## Table of ionisation energy and mean nearest-neighbour distance for films that contain mercury

Below are ionisation energy and mean nearest-neighbour distance of 8 films that contain mercury. We calculated them with VASP at the r2SCAN level.

```
crystal           crystal structure    film  ionisation energy (eV)  mean nearest-neighbour distance (Å)
CdHgSeS(11-20)                 P3m1   6.4 Å                   6.051                                2.511
HgS(110)                zinc blende   8.3 Å                   5.782                                2.487
MgHg2Te2S(11-20)               P3m1   8.9 Å                   5.638                                2.598
ZnHgTeSe(11-20)                 R3m   8.6 Å                   5.570                                2.513
Cd2HgTe2S(010)                 Imm2   4.5 Å                   5.441                                2.632
ZnBeHgTe3(010)                   Cm   8.5 Å                   5.411                                2.513
Hg2TeSe(11-20)                  R3m   4.6 Å                   5.375                                2.650
HgTe(10-10)                wurtzite  15.9 Å                   5.070                                2.807
```

Of all entries, CdHgSeS(11-20) has the highest ionisation energy, 6.051 eV. HgTe(10-10) has the lowest one, 5.070 eV. Where the ionisation energy is higher, the mean nearest-neighbour distance is usually smaller.

An example against the trend: MgHg2Te2S(11-20) has an ionisation energy of 5.638 eV, ZnBeHgTe3(010) one of 5.411 eV. The mean nearest-neighbour distance of MgHg2Te2S(11-20) is 2.598 Å, which is larger than 2.513 Å for ZnBeHgTe3(010). The 4 crystals that contain sulfur have a mean ionisation energy of 5.728 eV. The others average 5.357 eV.